## Table of mean nearest-neighbour distance, effective hole mass and formation energy for crystals that contain selenium

Scope: 13 crystals that contain selenium. Quantities: mean nearest-neighbour distance, effective hole mass and formation energy. Method: PBEsol, run in Quantum ESPRESSO 7.5.

```
crystal             mean nearest-neighbour distance (Å)  hole mass (mₑ)  formation energy (eV/atom)
Na8SeS3 (Pm-3m)                                  2.8396           0.882                      −1.060
Zn3CdSeS3 (Pm)                                   2.3534           0.352                      −0.725
Be3Cd3SeS5 (P3m1)                                2.2306           0.551                      −0.711
Zn2Cd2TeSe3 (P3m1)                               2.5282           0.187                      −0.524
AlGaSe3 (Cc)                                     2.3781           0.399                      −0.677
ZnCd3Te2Se2 (Pm)                                 2.5907           0.142                      −0.460
LiTaSe3 (R3c)                                    2.4859           0.319                      −0.766
Zn3Cd3SeS5 (P3m1)                                2.3894           0.333                      −0.679
Mg3Se2S (Cmc2_1)                                 2.4885           0.552                      −1.285
Cd5SeS4 (R3m)                                    2.5349           0.282                      −0.610
BeSe (wurtzite)                                  2.2168           0.437                      −0.805
CaY2Te2Se2 (P2/m)                                2.8820           0.298                      −1.696
LiIn2AgSe4 (I-4)                                 2.5558           0.271                      −0.605
```

The formation energy ranges from −1.696 eV/atom for CaY2Te2Se2 to −0.460 eV/atom for ZnCd3Te2Se2. Crystals with a larger effective hole mass mostly have a lower formation energy. Compare Be3Cd3SeS5 and CaY2Te2Se2. The effective hole mass is 0.551 mₑ for Be3Cd3SeS5 and 0.298 mₑ for CaY2Te2Se2, and the formation energy is −0.711 eV/atom for Be3Cd3SeS5 and −1.696 eV/atom for CaY2Te2Se2. The crystal with the larger effective hole mass thus has the higher formation energy, against the tendency. For the 6 crystals that contain cadmium, the mean formation energy is −0.618 eV/atom, compared with −0.985 eV/atom for the others.